# Table of lattice parameter b and lattice parameter a for crystals of space group P2 that contain aluminium

For 6 crystals of space group P2 that contain aluminium, the lattice parameter b and lattice parameter a were calculated in the unnamed code with PBE, and the table collects the results.

```
crystal	b (Å)	a (Å)
Al2Ga2AsPN2	5.026	5.043
Al2Ga2SbAs2P	5.798	5.798
Y2Sc2AlIn3N8	6.639	5.662
NbAl4Mo	6.921	4.941
TaNbAl4	7.051	5.090
TiNbAl4	7.113	5.120
```

At the top of the range in lattice parameter b stood TiNbAl4 with 7.113 Å, and at the bottom Al2Ga2AsPN2 with 5.026 Å. The lattice parameter a and the lattice parameter b did not appear to be related in any clear way here. The mean lattice parameter b was 7.028 Å for the 3 crystals that contain niobium, against 5.821 Å for the rest.